Band gap, ionisation energy and electron affinity computed for films that contain fluorine

Calculations with LDA in VASP 6.6.1 give the band gap, ionisation energy and electron affinity of the 8 films that contain fluorine shown in the table. Before the calculations, each structure was relaxed using PBE.

| crystal | crystal structure | film | band gap (eV) | ionisation energy (eV) | electron affinity (eV) |
|---|---|---|---|---|---|
| BaClF(100) | P4/nmm | 11.1 Å | 4.90 | 6.4 | 1.5 |
| BaF2(111) | fluorite | 10.9 Å | 6.02 | 7.6 | 1.6 |
| SrF2(311) | fluorite | 8.8 Å | 5.13 | 6.9 | 1.7 |
| K2SiF6(110) | – | 12 Å, F at the surface | 6.64 | 8.6 | 2.0 |
| KCaCO3F(11-20) | P-6m2 | 10.3 Å | 3.89 | 6.0 | 2.1 |
| K2SiBrF5(110) | – | 12 Å, Br at the surface | 1.41 | 4.3 | 2.9 |
| Pb2PF(11-20) | R-3m | 4.2 Å | 1.02 | 4.3 | 3.3 |
| AgHF2(10-10) | R-3m | 8.9 Å | 0.76 | 6.7 | 6.0 |

Crystals with a larger band gap tend to have a higher ionisation energy as well. An exception: KCaCO3F(11-20) has a larger band gap than AgHF2(10-10) (3.89 eV and 0.76 eV), but the ionisation energy of KCaCO3F(11-20), 6.0 eV, is lower than that of AgHF2(10-10), 6.7 eV.